## Calculated density, band gap and lattice parameter a for crystals of space group I4/mcm that contain selenium

Calculations with PBE in CP2K 2026.2 gave the density, band gap and lattice parameter a listed here. The table holds 6 crystals of space group I4/mcm that contain selenium. The mean atomic mass is not a calculated result. It follows from the formula.

| crystal | mean atomic mass (u) | density (g/cm³) | band gap (eV) | a (Å) |
|---|---|---|---|---|
| InAuSe2 | 117.43 | 8.20 | 0.00 | 7.546 |
| CaOsSe3 | 93.44 | 6.76 | 0.00 | 6.361 |
| InTlSe2 | 119.29 | 6.62 | 0.69 | 8.278 |
| InAgSe2 | 95.16 | 6.49 | 0.00 | 7.598 |
| MgPbSe2 | 97.36 | 6.39 | 0.15 | 7.601 |
| LiInSe2 | 69.93 | 4.76 | 1.12 | 7.575 |

Crystals with a larger band gap mostly have a lower density. InTlSe2 and InAgSe2 are one exception. The band gap of InTlSe2 is larger (0.69 eV against 0.00 eV). But its density is higher (6.62 g/cm³ against 6.49 g/cm³).

Measured band gaps are usually larger than those from PBE.